To get a feel for how such data can be read, we start from a table of 12 crystals that contain oxygen. Their minimum direct gaps were calculated with PBE+U in GPAW 26.7.0. It is important to know that the atomic positions and cell shapes came from an earlier relaxation with PBE. We should keep in mind that the mean atomic mass is fixed by the formula and is therefore not a calculated result.

| crystal | mean atomic mass (u) | minimum direct gap (eV) |
|---|---|---|
| CrFeO3 (R32) | 31.17 | 2.675 |
| MgGeO2 (P3m1) | 32.23 | 1.743 |
| LiCoO2 (P6_3mc) | 24.47 | 2.712 |
| Zn2As2O7 (C2/m) | 35.69 | 2.103 |
| Ta3NbO10 (Pm) | 56.84 | 2.538 |
| Li3VO4 (Pmn2_1) | 16.97 | 4.336 |
| TiMn2SnO6 (R3) | 37.24 | 1.803 |
| La2ZnNiO6 (R-3) | 49.79 | 1.427 |
| SnSe2O6 (P2_1/c) | 41.41 | 3.184 |
| BeO (wurtzite) | 12.51 | 7.428 |
| Li2Pt4BiAsO8 (P4mm) | 75.38 | 0.924 |
| ZnO (wurtzite) | 40.69 | 0.726 |

- As a rule of thumb for this table, a higher mean atomic mass mostly comes with a smaller minimum direct gap, even if not every pair of crystals follows it.
- We should not expect the rule to hold for every pair. For SnSe2O6 and MgGeO2, the mean atomic mass values are 41.41 u and 32.23 u, so SnSe2O6 has the higher one, but the minimum direct gap values are 3.184 eV and 1.743 eV, and the minimum direct gap of SnSe2O6 is larger.
- Another case worth looking at is Ta3NbO10, whose mean atomic mass of 56.84 u is higher than the 40.69 u of ZnO, while its minimum direct gap of 2.538 eV is nevertheless larger than the 0.726 eV we find for ZnO.